## Band gaps of crystals of three elements

For 14 crystals of three elements, the band gaps were obtained from LDA calculations carried out with the unnamed plane-wave code, and the results are collected in the following table. The mean atomic mass is obtained from the formula, not from the computational results.

| crystal | structure | band gap (eV) | mean atomic mass (u) |
|---|---|---|---|
| ScCo2Si2 | I4/mmm | 0.0 | 43.80 |
| Sc2BC2 | I4/mmm | 0.0 | 24.95 |
| Ti3AlC2 | P6_3/mmc | 0.0 | 32.43 |
| Ge2Sb2Te5 | Cm | 0.1 | 114.09 |
| MoSeS | P-3m1 | 0.5 | 68.99 |
| LaWN3 | R3c | 0.9 | 72.95 |
| Rb2Pt3S4 | Fmmm | 1.2 | 98.27 |
| LiTaO3 | P4/mbm | 2.4 | 47.18 |
| RbCaH3 | P4/mmm | 2.7 | 25.71 |
| Na2CrO4 | Cmcm | 2.8 | 23.14 |
| CaMoO4 | I4_1/a | 3.4 | 33.34 |
| NaOH | Pbcm | 3.7 | 13.33 |
| SrZrO3 | Pnma | 3.8 | 45.37 |
| LaNbO4 | I4_1/a | 4.1 | 49.30 |

Within this set, the band gap does not follow the mean atomic mass in any recognizable way.